## Calculated minimum direct gap, ionisation energy and mean nearest-neighbour distance for films with (100) faces

Below are minimum direct gap, ionisation energy and mean nearest-neighbour distance for 18 films with (100) faces. The values come from PBEsol calculations run in VASP.

```
crystal,crystal structure,film,minimum direct gap (eV),ionisation energy (eV),mean nearest-neighbour distance (Å)
CsScF4(100),I-4m2,12.2 Å,5.691,7.78,2.0948
HfO2(100),–,"8 Å, O at the surface",4.036,7.19,1.9904
NbAlO4(100),C2/m,11.6 Å,3.392,7.72,1.8613
AlGa2N3(100),Cmc2_1,14.2 Å,2.359,6.04,1.8873
GaAl3N4(100),Pmn2_1,4.7 Å,1.834,5.48,1.8333
Al2Ga3As2P3(100),Imm2,3.9 Å,1.804,5.52,2.3167
MgZn2O3(100),Cmc2_1,14.6 Å,1.719,6.41,1.9409
Mg4HgTe5(100),I-4,10.2 Å,1.698,5.56,2.7519
Al2GaAs2P(100),Imm2,7.9 Å,1.509,5.33,2.3905
MgZnCdO3(100),Imm2,5.0 Å,1.153,5.44,1.9541
Ga2AsP(100),P-4m2,17.7 Å,1.145,5.02,2.3807
PbSnS2(100),C2/m,8.2 Å,1.042,4.49,2.6456
Al5AsP4(100),I-4,17.4 Å,0.995,5.18,2.3587
Ga2In3SbAs4(100),Imm2,4.2 Å,0.938,4.93,2.5103
Ga2InSbP2(100),I-4m2,8.2 Å,0.616,4.70,2.4386
Al2Ga2InP5(100),I-4m2,5.9 Å,0.537,5.27,2.3697
TiWO4(100),Pmn2_1,5.7 Å,0.348,4.22,1.8456
In2PBr(100),Pmn2_1,6.2 Å,0.311,4.67,2.6972
```

Minimum direct gap and ionisation energy tend to rise together. A larger minimum direct gap usually comes with a higher ionisation energy. Against the trend, PbSnS2(100) has a larger minimum direct gap than Al2Ga2InP5(100), 1.042 eV against 0.537 eV, and an ionisation energy that is lower, 4.49 eV against 5.27 eV. 7.78 eV for CsScF4(100) is the highest ionisation energy listed. The lowest is 4.22 eV, for TiWO4(100).